# Volumes per atom of crystals that contain fluorine

The table below lists volumes per atom for 11 crystals that contain fluorine, calculated with PET-OMAD-S in UPET. Unlike the other columns, mean atomic mass follows from the formula and was not calculated. Calculations of this kind don't show whether all of these crystals can be made. Some of them exist only on paper.

| crystal | structure | volume per atom (Å³) | mean atomic mass (u) |
|---|---|---|---|
| Na2LiTlF6 | Fm-3m | 13.88 | 37.1 |
| BiF3 | ReO3 type | 23.12 | 66.5 |
| Li2VO2F | C2/m | 8.23 | 19.3 |
| Ba2Cl3F | Pn-3m | 29.28 | 66.7 |
| MgCdF4 | Cmmm | 13.14 | 35.5 |
| SrZnAsF | P4/nmm | 18.65 | 61.7 |
| ZnF2 | rutile | 11.63 | 34.5 |
| Cs2InTlF6 | Fm-3m | 20.91 | 69.9 |
| SnF2 | rutile | 18.94 | 52.2 |
| Mg3CdF8 | Cmmm | 12.04 | 28.1 |
| InHF2 | P4/mmm | 16.36 | 38.5 |

The largest volume per atom in the table belongs to Ba2Cl3F (29.28 Å³), the smallest to Li2VO2F (8.23 Å³). In most cases, the crystal with the larger volume per atom also has the higher mean atomic mass. Compare BiF3 with Cs2InTlF6: volume per atom 23.12 Å³ against 20.91 Å³, so BiF3 has the larger volume per atom. Its mean atomic mass, 66.5 u, is still lower than the 69.9 u of Cs2InTlF6.